## Crystals that contain antimony: calculated band gaps

This table gives the band gaps for 10 crystals that contain antimony. The values come from calculations with G0W0@PBE, done in VASP. The crystal structures had been relaxed with PBE before these calculations. The mean atomic mass is not a result of the calculations. It follows from the formula.

| crystal | band gap (eV) | mean atomic mass (u) |
|---|---|---|
| Ga3SbAsP (Cm) | 0.85 | 72.8 |
| AlGaSbP (R3m) | 0.95 | 62.4 |
| TiCoSb (half-Heusler) | 1.39 | 76.2 |
| Tl3SbS4 (I-43m) | 2.29 | 107.9 |
| LaTiSbO6 (P312) | 4.57 | 44.9 |
| Ga3SbP2 (Imm2) | 1.17 | 65.5 |
| B2SbAs (P-4m2) | 1.29 | 54.6 |
| In3SbS4 (I-43m) | 1.32 | 74.3 |
| NbFeSb (half-Heusler) | 0.29 | 90.2 |
| Li3Sb (Fm-3m) | 1.30 | 35.6 |

Of all crystals in the table, LaTiSbO6 has the largest band gap, at 4.57 eV. The smallest band gap belongs to NbFeSb, at 0.29 eV. No clear link between the mean atomic mass and the band gap can be seen here.